The table lists the band gaps of 13 crystals that contain germanium, calculated with PBE0@PBE in GPAW 26.7.0. Relaxation of the structures was done separately, with r2SCAN+rVV10. The mean atomic mass needs no calculation beyond the formula.

| crystal | mean atomic mass (u) | band gap (eV) |
|---|---|---|
| GeBi2Sb2Te7 (P3m1) | 135.6 | 1.16 |
| GeBi2Sb2Se7 (P3m1) | 107.2 | 1.01 |
| Ge2Sn2Te3Se (Pm) | 105.6 | 1.33 |
| Ge7SnSe8 (Cm) | 78.7 | 2.07 |
| Ge4TeSe2S (Cm) | 76.0 | 1.89 |
| Ge5Sn3Se4S4 (Pm) | 72.7 | 1.83 |
| GeSn2Se3S3 (Cm) | 71.5 | 1.87 |
| GeSnPb2F8 (P4mm) | 63.1 | 5.25 |
| MgHfGe2O5 (P3m1) | 47.6 | 3.06 |
| Sr2GeSnF8 (P4mm) | 43.2 | 5.49 |
| ZnGeO2 (P4mm) | 42.5 | 2.87 |
| GeH (P-3m1) | 36.8 | 2.33 |
| Ca2GeSnF8 (P4mm) | 35.3 | 5.54 |

Mean atomic mass and band gap tend to move in opposite directions, a higher mean atomic mass mostly paired with a smaller band gap. One exception is GeSnPb2F8. Its mean atomic mass is higher than that of GeH, 63.1 u against 36.8 u, but its band gap is larger, 5.25 eV against 2.33 eV. Ca2GeSnF8 has the largest band gap, 5.54 eV, and GeBi2Sb2Se7 the smallest, 1.01 eV. Sr2GeSnF8 and ZnGeO2 have nearly the same mean atomic mass, 43.2 u and 42.5 u, but clearly different band gaps, 5.49 eV and 2.87 eV. The 3 crystals that contain fluorine have a mean band gap of 5.43 eV, the others one of 1.94 eV.